Films that contain oxygen and their calculated electron affinity, band gap and ionisation energy

The following data cover 7 films that contain oxygen. For each crystal they give the electron affinity, band gap and ionisation energy, calculated with PBEsol in Quantum ESPRESSO 7.5. The geometries used here come from an earlier relaxation with r2SCAN.

```
crystal       crystal structure    film  electron affinity (eV)  band gap (eV)  ionisation energy (eV)
NaNO2(110)                 Imm2  15.2 Å                     3.3          2.341                    5.67
NaCNO(11-20)                R3m   8.6 Å                     1.6          4.515                    6.13
Al2O3(100)                 C2/m  17.4 Å                     2.4          4.397                    6.82
TiO2(010)                  Pbcn   8.4 Å                     4.5          2.632                    7.15
SiO2(110)                C222_1  13.2 Å                     4.5          1.791                    6.33
Li2O(111)          antifluorite  13.2 Å                     0.9          3.055                    3.97
HfSiO4(010)                Cmmm   9.8 Å                     5.6          1.162                    6.74
```

At 4.515 eV, the band gap of NaCNO(11-20) is the largest in the set. At 1.162 eV, that of HfSiO4(010) is the smallest. In most cases, a larger electron affinity goes with a smaller band gap. A counterexample is found in NaCNO(11-20) and Li2O(111). With 1.6 eV against 0.9 eV, NaCNO(11-20) has the larger electron affinity. With 4.515 eV against 3.055 eV, its band gap is still larger than that of Li2O(111).